Films with (001) faces: ionisation energy, minimum direct gap, mean nearest-neighbour distance and electron affinity

The table we put together listed the ionisation energy, minimum direct gap, mean nearest-neighbour distance and electron affinity of 7 films with (001) faces, all calculated with rev-vdW-DF2 in CP2K 2026.2.

| crystal | crystal structure | film | ionisation energy (eV) | minimum direct gap (eV) | mean nearest-neighbour distance (Å) | electron affinity (eV) |
|---|---|---|---|---|---|---|
| ScN(001) | rock salt | 6.8 Å | 3.759 | 0.16 | 2.19 | 3.6 |
| Sr2PdO3(001) | Immm | 6.4 Å | 3.143 | 0.37 | 2.22 | 2.9 |
| Sn2SeS(001) | – | 12 Å, S at the surface | 4.333 | 0.79 | 2.70 | 3.5 |
| CdPbS2(001) | – | 12 Å, Cd at the surface | 5.024 | 1.35 | 2.71 | 4.8 |
| PbSnS2(001) | – | 12 Å, Sn at the surface | 4.712 | 1.15 | 2.71 | 3.6 |
| PbS(001) | – | 12 Å, Pb at the surface | 4.334 | 1.28 | 2.80 | 3.1 |
| SnSe(001) | – | 12 Å, Se at the surface | 4.275 | 0.59 | 2.81 | 3.7 |

Looking down the ionisation energy column, CdPbS2(001) came out on top with 5.024 eV, while Sr2PdO3(001) was at the other end with 3.143 eV. Crystals whose ionisation energy was higher usually had a minimum direct gap that was larger as well, with some exceptions. One exception was ScN(001) against Sr2PdO3(001). ScN(001) had the higher ionisation energy (3.759 eV against 3.143 eV), yet its minimum direct gap was smaller, 0.16 eV against 0.37 eV. The ionisation energy alone did not settle the minimum direct gap. PbS(001) at 4.334 eV and SnSe(001) at 4.275 eV were close in ionisation energy, yet their minimum direct gaps were 1.28 eV and 0.59 eV.